The table collects the calculated band gaps of 10 crystals of space group Amm2 that contain phosphorus, obtained with PBE as implemented in GPAW. The crystal structures had previously been relaxed with PBEsol. The mean atomic mass is not a result of the calculations but follows directly from the chemical formula.

| crystal | mean atomic mass (u) | band gap (eV) |
|---|---|---|
| Hg4SiPbP4 | 116 | 0.00 |
| Sr2Au2BiP | 135 | 0.00 |
| Ba2Fe4P3Br3 | 69 | 0.00 |
| Au4SiPbP4 | 115 | 0.00 |
| Ga2In2SbP3 | 73 | 0.00 |
| GaB3P4 | 28 | 0.22 |
| Al4Sb3P | 63 | 0.38 |
| GaIn3P4 | 67 | 0.64 |
| Li4SiPCN3 | 14 | 1.48 |
| Li4PC2N3 | 12 | 2.24 |

Across the table, a larger band gap mostly coincides with a lower mean atomic mass. One deviation is seen for GaIn3P4 compared with GaB3P4: the band gap is larger for GaIn3P4 (0.64 eV) than for GaB3P4 (0.22 eV), whereas the mean atomic mass of GaIn3P4 (67 u) is higher than that of GaB3P4 (28 u). Whether all of these crystals can be made is not shown by calculations of this kind, and several exist only on paper.